**Single layers that contain sulfur and their calculated density of states near the Fermi level and work function**

In this exercise we examine 12 single layers that contain sulfur. The table reports their density of states near the Fermi level and work function, each calculated with rSCAN as implemented in GPAW 26.7.0. The crystal structures used here had previously been relaxed with PBEsol.

```json
[
  {"crystal": "NbMoS4", "DOS within 0.2 eV of the Fermi level (states/eV per atom)": 0.44, "work function (eV)": 6.2},
  {"crystal": "NbSnS4", "DOS within 0.2 eV of the Fermi level (states/eV per atom)": 0.38, "work function (eV)": 6.2},
  {"crystal": "NbWS4", "DOS within 0.2 eV of the Fermi level (states/eV per atom)": 0.41, "work function (eV)": 6.1},
  {"crystal": "Nb2ReS6", "DOS within 0.2 eV of the Fermi level (states/eV per atom)": 0.35, "work function (eV)": 5.9},
  {"crystal": "TiWSe2S2", "DOS within 0.2 eV of the Fermi level (states/eV per atom)": 0.54, "work function (eV)": 5.9},
  {"crystal": "NbWSe2S2", "DOS within 0.2 eV of the Fermi level (states/eV per atom)": 0.56, "work function (eV)": 5.8},
  {"crystal": "TaWSe2S2", "DOS within 0.2 eV of the Fermi level (states/eV per atom)": 0.51, "work function (eV)": 5.8},
  {"crystal": "VWSe2S2", "DOS within 0.2 eV of the Fermi level (states/eV per atom)": 0.57, "work function (eV)": 5.7},
  {"crystal": "TiTeS", "DOS within 0.2 eV of the Fermi level (states/eV per atom)": 0.26, "work function (eV)": 5.2},
  {"crystal": "ReMoS4", "DOS within 0.2 eV of the Fermi level (states/eV per atom)": 0.47, "work function (eV)": 4.7},
  {"crystal": "ReMo2S6", "DOS within 0.2 eV of the Fermi level (states/eV per atom)": 0.44, "work function (eV)": 4.5},
  {"crystal": "ReW2S6", "DOS within 0.2 eV of the Fermi level (states/eV per atom)": 0.47, "work function (eV)": 4.1}
]
```

Among these crystals, VWSe2S2 has the highest density of states near the Fermi level and TiTeS the lowest. No clear tendency links the work function with the density of states near the Fermi level in this set of crystals. Averaged over the 4 crystals that contain selenium, the density of states near the Fermi level is 0.55 states/eV per atom. For the remaining crystals the mean is 0.40 states/eV per atom.